**Crystals that contain tellurium: calculated minimum direct gaps**

We calculated the minimum direct gaps of 12 crystals that contain tellurium with HSE06, using VASP, and the results are collected in the following table. Structural relaxation had been carried out beforehand using PBEsol. The values of the mean atomic mass derive from the formula of each crystal, not from the calculations.

```
crystal     structure  minimum direct gap (eV)  mean atomic mass (u)
Zn3BeTe4         P3m1                    2.543                    89
KScTe2           R-3m                    2.243                    85
Li3VTe3S          R3m                    2.238                    61
MgCdTe2           R3m                    2.184                    98
AlAgTe2         I-42d                    1.994                    98
ZnCd3Te4        P-43m                    1.743                   114
ZnHg2PbTe4       Pmm2                    1.260                   148
Cd2TeS         P6_3mc                    0.939                    96
Pb8Te7S          Pmmm                    0.848                   161
SnPbTe2          R-3m                    0.591                   145
Cd3HgTeSe3       P3m1                    0.515                   113
Ba2Ag2TeC       P-6m2                    0.373                   105
```

Crystals with a higher mean atomic mass tend to have a smaller minimum direct gap. One departure from the trend involves ZnHg2PbTe4 and Ba2Ag2TeC: ZnHg2PbTe4 has the higher mean atomic mass of the two (148 u versus 105 u) but the larger minimum direct gap (1.260 eV versus 0.373 eV). The mean minimum direct gap is 0.900 eV for the 3 crystals that contain lead and 1.641 eV for the rest of the set.